The following table reports calculated lattice parameter c, mean nearest-neighbour distance and minimum direct gap for 8 crystals of space group R-3c. The calculations were made with WC, and GPAW was used throughout. The values of mean atomic mass are taken from the formula of each crystal and were not calculated.

| crystal | c (Å) | mean atomic mass (u) | mean nearest-neighbour distance (Å) | minimum direct gap (eV) |
|---|---|---|---|---|
| Ga2O3 | 13.55 | 37 | 1.9593 | 2.7 |
| ZnCO3 | 14.86 | 25 | 1.4521 | 4.6 |
| ScBO3 | 15.21 | 21 | 1.5291 | 4.2 |
| GaBO3 | 14.26 | 26 | 1.5059 | 3.9 |
| AlBO3 | 13.77 | 17 | 1.4918 | 5.9 |
| In2O3 | 14.52 | 56 | 2.1286 | 1.2 |
| InBO3 | 15.44 | 35 | 1.5382 | 3.3 |
| ScGaO3 | 12.88 | 33 | 1.9861 | 3.8 |

At the upper end of the range in mean nearest-neighbour distance stands In2O3, with 2.1286 Å. At the lower end stands ZnCO3, with 1.4521 Å. A tendency is apparent: the mean nearest-neighbour distance is mostly smaller in those crystals where the minimum direct gap is larger. The tendency does not hold for ScBO3 and GaBO3. With a minimum direct gap of 4.2 eV, ScBO3 lies above GaBO3 at 3.9 eV, yet the mean nearest-neighbour distance of ScBO3 is larger, with 1.5291 Å against 1.5059 Å.